### Crystals of space group I4/mmm that contain sulfur: density and minimum direct gap

This table holds calculated density and minimum direct gap for 10 crystals of space group I4/mmm that contain sulfur. The method is r2SCAN, and the program is GPAW 26.7.0. The mean atomic mass is not a calculated result. It follows from the formula.

```
crystal    mean atomic mass (u)  density (g/cm³)  minimum direct gap (eV)
BaAg2S2                      83              6.0                     1.43
BaCu2S2                      66              5.6                     0.71
NaAgS                        54              3.3                     2.85
MgPb2SeS2                    97              6.5                     1.53
MgCu2S2                      43              4.6                     0.73
Na2HgS2                      62              4.0                     2.15
BaAu2S2                     119              8.7                     0.45
Pb3Te2S                     151              7.8                     0.52
InS                          73              4.2                     0.70
CdPb2SeS2                   112              7.3                     1.23
```

- A higher mean atomic mass tends to go with a higher density.
- Compare Na2HgS2 with MgCu2S2. With 62 u, Na2HgS2 has the higher mean atomic mass (against 43 u), yet its density of 4.0 g/cm³ is lower than the 4.6 g/cm³ of MgCu2S2.
- The volume per atom explains it. Each atom of Na2HgS2 occupies 25.977 Å³, against 15.634 Å³ in MgCu2S2, enough to make Na2HgS2 the less dense of the two although its atoms are heavier.